The table below lists the density, volume per atom and formation energy of 7 crystals of space group P2/m, calculated with PBE in SIESTA 5.4.2.

```
crystal	density (g/cm³)	volume per atom (Å³)	formation energy (eV/atom)
Mg5Zn	2.458	21.0	0.0010
Hf4TaNb3Re4	14.219	18.7	-0.3030
LiAu2Pt	15.116	16.4	-0.2610
HfW3O8	10.083	11.8	-2.1783
Nb2O5	4.461	14.1	-2.7497
Co2NiPbO4	8.135	11.4	-0.7863
ZrTi3O8	4.457	11.3	-3.1682
```

The highest density in the table belongs to LiAu2Pt, with 15.116 g/cm³. At the other end of the range lies Mg5Zn, with 2.458 g/cm³. No consistent tendency in the formation energy can be read from the density for this set of crystals.